**The shear modulus and minimum direct gap of crystals that contain molybdenum**

The table lists the calculated shear modulus and minimum direct gap of 13 crystals that contain molybdenum, obtained at the PBE level with the unnamed plane-wave code.

| crystal | shear modulus (GPa) | minimum direct gap (eV) |
|---|---|---|
| CsYWMoO8 (P3m1) | 12.03 | 4.21 |
| W2MoO9 (Cmmm) | 109.92 | 1.02 |
| Ba2Sr2RuMoO8 (Amm2) | 60.09 | 0.57 |
| CsScMo2O8 (P-3m1) | 15.10 | 3.62 |
| Al2MoO6 (P4_2/mnm) | 122.59 | 0.86 |
| Sr2MgMoO6 (Fm-3m) | 79.48 | 2.14 |
| CsScWMoO8 (P3m1) | 15.07 | 3.81 |
| CsLiMoO4 (F-43m) | 11.83 | 4.56 |
| Ga2MoO6 (P4_2/mnm) | 89.16 | 0.62 |
| MoTeO6 (P4mm) | 102.51 | 1.22 |
| CsInWMoO8 (P3m1) | 13.55 | 4.19 |
| WMoO6 (P4/mmm) | 120.45 | 0.26 |
| In2MoO6 (P4_2/mnm) | 66.53 | 0.89 |

No crystal in the table exceeded the minimum direct gap of CsLiMoO4, which came to 4.56 eV, and none fell below the 0.26 eV of WMoO6. Broadly, the crystals with the higher shear moduli were those with the smaller minimum direct gaps.

The tendency did not hold for W2MoO9 and Ba2Sr2RuMoO8. Although W2MoO9 had the higher shear modulus, 109.92 GPa against 60.09 GPa, its minimum direct gap was larger (1.02 eV against 0.57 eV). Down the group, the minimum direct gap followed no single direction, as the series Al2MoO6 0.86 eV, Ga2MoO6 0.62 eV, In2MoO6 0.89 eV shows. Among the 5 crystals that contain caesium, the minimum direct gap averaged 4.08 eV, against 0.95 eV among the rest.